# Surface energy, ionisation energy and electron affinity for a set of films that contain nitrogen

The values of surface energy, ionisation energy and electron affinity below were calculated, not measured. They cover 11 films that contain nitrogen and were obtained with r2SCAN in the unnamed plane-wave code.

<table>
<tr><th>crystal</th><th>crystal structure</th><th>film</th><th>surface energy (J/m²)</th><th>ionisation energy (eV)</th><th>electron affinity (eV)</th></tr>
<tr><td>HC2N3(110)</td><td>Cmc2_1</td><td>3.9 Å</td><td>0.3</td><td>6.64</td><td>3.747</td></tr>
<tr><td>YSc2InN4(100)</td><td>I-4m2</td><td>11.6 Å</td><td>1.1</td><td>3.81</td><td>2.485</td></tr>
<tr><td>Ca2PN3(001)</td><td>Cmce</td><td>11.2 Å</td><td>1.3</td><td>4.24</td><td>1.313</td></tr>
<tr><td>CaPdBN(100)</td><td>P4/nmm</td><td>9.3 Å</td><td>1.3</td><td>3.09</td><td>2.981</td></tr>
<tr><td>Al2GaIn3N6(010)</td><td>Cm</td><td>14.9 Å</td><td>1.6</td><td>5.24</td><td>4.179</td></tr>
<tr><td>Sc4AlN5(100)</td><td>I4/m</td><td>13.9 Å</td><td>1.8</td><td>3.80</td><td>2.930</td></tr>
<tr><td>Sn3N4(0001)</td><td>P6_3/m</td><td>5.2 Å</td><td>1.9</td><td>5.82</td><td>5.622</td></tr>
<tr><td>MgZn2N2(11-20)</td><td>P-3m1</td><td>5.0 Å</td><td>1.9</td><td>4.91</td><td>4.848</td></tr>
<tr><td>Sc3Al2N5(100)</td><td>C2/m</td><td>10.4 Å</td><td>2.0</td><td>4.60</td><td>3.178</td></tr>
<tr><td>Al2GaInN4(100)</td><td>I-4</td><td>4.5 Å</td><td>2.5</td><td>4.60</td><td>3.448</td></tr>
<tr><td>YAl2N3(100)</td><td>P2_1/m</td><td>11.1 Å</td><td>2.9</td><td>2.80</td><td>2.557</td></tr>
</table>

- For the ionisation energy, YAl2N3(100) marks the low end of the table and HC2N3(110) the high end.
- Where the ionisation energy is higher, the electron affinity is usually larger too.
- The tendency does not hold for Ca2PN3(001) and CaPdBN(100). Ca2PN3(001) has a higher ionisation energy (4.24 eV vs. 3.09 eV). Its electron affinity is nonetheless smaller (1.313 eV vs. 2.981 eV).